Data: density and mean nearest-neighbour distance of 12 crystals of four elements, each value calculated in VASP 6.6.1 with PBEsol. These results do not establish that each crystal can be made. Some of the structures exist only on paper.

```
crystal      structure  density (g/cm³)  mean nearest-neighbour distance (Å)
ZnAg2SnTe4        Ama2              6.0                               2.6656
SrCaTa2O6         Amm2              8.0                               2.1193
TaNbVC3            P-6              9.2                               2.0954
Sr2ZrHfP4         Cmmm              5.5                               2.7468
SnBiSbS4         I-4m2              5.5                               2.7523
CaCu2PbSe4         I-4              5.5                               2.4901
In4CdSb4Se          Cm              5.6                               2.7613
GaPb2SbO6       P4/mmm              9.3                               2.1087
Mn3Ga2Co6Si     I4/mmm              8.6                               2.4116
NbCo6Si3Ge3       P6mm              8.0                               2.3594
Ba3SrSn4O12      Im-3m              6.9                               2.2278
HfZn2SiO6       P2_1/c              7.4                               1.8694
```

Of the crystals in the table, 3 contain tin. Their mean density is 6.1 g/cm³, against 7.5 g/cm³ for the remaining ones. In most cases, a crystal whose mean nearest-neighbour distance is larger has a lower density. Compare Mn3Ga2Co6Si with HfZn2SiO6: the mean nearest-neighbour distance is 2.4116 Å and 1.8694 Å, so Mn3Ga2Co6Si has the larger mean nearest-neighbour distance. The density of Mn3Ga2Co6Si (8.6 g/cm³) is nevertheless higher than that of HfZn2SiO6 (7.4 g/cm³). Likewise, In4CdSb4Se has a larger mean nearest-neighbour distance than Sr2ZrHfP4 (2.7613 Å vs. 2.7468 Å) and nevertheless a higher density (5.6 g/cm³ vs. 5.5 g/cm³).